Below are the maximum shift of a host atom, density of states near the Fermi level and outward shift of the neighbours of 14 point defects in crystals that contain iridium. All values were calculated with PBEsol using the unnamed code.

```
crystal      crystal structure                                                defect  max. shift of a host atom (Å)  DOS within 0.4 eV of the Fermi level (states/eV per atom)  mean outward shift of neighbours (Å)
TaCo4Ir                  F-43m                          Ta vacancy, cell of 23 atoms                          0.041                                                        1.3                                   0.0
CuIr                      R-3m                          Ir vacancy, cell of 31 atoms                          0.067                                                        1.0                                   0.0
Cu6RhIr                  P-6m2     Ir-on-Cu antisite (site 1 of 2), cell of 24 atoms                          0.046                                                        0.9                                   0.0
VIr3                Cu3Au type                    Ir-on-V antisite, cell of 32 atoms                          0.016                                                        0.7                                   0.0
In2Ir             antifluorite                   Ir-on-In antisite, cell of 24 atoms                          0.141                                                        0.6                                  -0.1
CaIrO3                    Cmcm             O vacancy (5-fold site), cell of 29 atoms                          0.118                                                        0.5                                  -0.1
Na2IrO3                   C2/m             O vacancy (site 2 of 2), cell of 35 atoms                          0.188                                                        0.5                                   0.0
Ti2PdIrSi4                  Pm                   Ti-on-Ir antisite, cell of 32 atoms                          0.154                                                        0.5                                   0.1
La2CuIr4Si3              P-4m2            Si vacancy (5-fold site), cell of 29 atoms                          0.524                                                        0.5                                   0.1
Sc4Ir7Si6                Im-3m            Ir vacancy (6-fold site), cell of 33 atoms                          0.059                                                        0.5                                   0.1
TiIrO4                    Cmmm   O vacancy (next to 1 Ir and 2 Ti), cell of 23 atoms                          0.513                                                        0.4                                   0.0
ScIrAs                   P-62m  As vacancy (next to 6 Ir and 3 Sc), cell of 26 atoms                          0.490                                                        0.4                                  -0.2
Zr2PtIr3Si4              P-4m2                   Ir-on-Zr antisite, cell of 40 atoms                          0.162                                                        0.4                                   0.0
IrWO5                     Amm2             O vacancy (next to 2 W), cell of 27 atoms                          0.235                                                        0.4                                   0.1
```

Maximum shift of a host atom ranges from 0.016 Å for the Ir-on-V antisite in VIr3 to 0.524 Å for the Si vacancy in La2CuIr4Si3. The table shows a tendency for a larger maximum shift of a host atom to go along with a lower density of states near the Fermi level. Against the tendency, the Si vacancy in La2CuIr4Si3 has a larger maximum shift of a host atom than the Ir-on-Zr antisite in Zr2PtIr3Si4 (0.524 Å against 0.162 Å) and still a density of states near the Fermi level that is higher, 0.5 states/eV per atom against 0.4 states/eV per atom. Another such case involves the Ir-on-In antisite in In2Ir and the Ir vacancy in Sc4Ir7Si6. Although the maximum shift of a host atom of the Ir-on-In antisite in In2Ir (0.141 Å) is larger than that of the Ir vacancy in Sc4Ir7Si6 (0.059 Å), the density of states near the Fermi level of the Ir-on-In antisite in In2Ir is higher, at 0.6 states/eV per atom compared with 0.5 states/eV per atom.